Table of maximum zone-centre phonon frequency without LO shift, mean nearest-neighbour distance and band gap for crystals that contain sulfur

This table covers 12 crystals that contain sulfur. The maximum zone-centre phonon frequency without LO shift, mean nearest-neighbour distance and band gap shown for each were calculated with PBE+D3(BJ), with CP2K 2026.2 as the code.

| crystal | max. phonon at Γ, no LO shift (cm⁻¹) | mean nearest-neighbour distance (Å) | band gap (eV) |
|---|---|---|---|
| CsLuS2O8 (C2/m) | 1244.0 | 1.6957 | 5.6 |
| AlPTe2S2 (C2) | 504.6 | 2.2559 | 0.4 |
| HgS2 (Pa-3) | 477.5 | 2.2948 | 0.0 |
| LaAlS3 (I-4m2) | 416.1 | 2.5116 | 0.2 |
| ZnS (P6_422) | 334.6 | 2.3672 | 1.6 |
| Sb2TeS2 (I4/mmm) | 298.5 | 2.8575 | 0.0 |
| In2CuSbS2 (I-4m2) | 283.2 | 2.4941 | 0.0 |
| Ga2TeS2 (I4/mmm) | 279.5 | 2.6713 | 0.0 |
| Hg6SeS5 (P-4m2) | 263.2 | 2.5821 | 0.0 |
| InAgS2 (R-3m) | 262.9 | 2.6786 | 0.0 |
| Hg3SeS2 (I-4m2) | 254.8 | 2.5942 | 0.0 |
| Hg2TeS (P3m1) | 234.4 | 2.6369 | 0.0 |

For the maximum zone-centre phonon frequency without LO shift, the range runs from 234.4 cm⁻¹ for Hg2TeS up to 1244.0 cm⁻¹ for CsLuS2O8. The maximum zone-centre phonon frequency without LO shift and the mean nearest-neighbour distance mostly move in opposite directions here. A crystal with a higher maximum zone-centre phonon frequency without LO shift usually has a smaller mean nearest-neighbour distance. One exception is Sb2TeS2 compared with Hg3SeS2: Sb2TeS2 has the higher maximum zone-centre phonon frequency without LO shift of the two (298.5 cm⁻¹ against 254.8 cm⁻¹), yet its mean nearest-neighbour distance is larger (2.8575 Å against 2.5942 Å).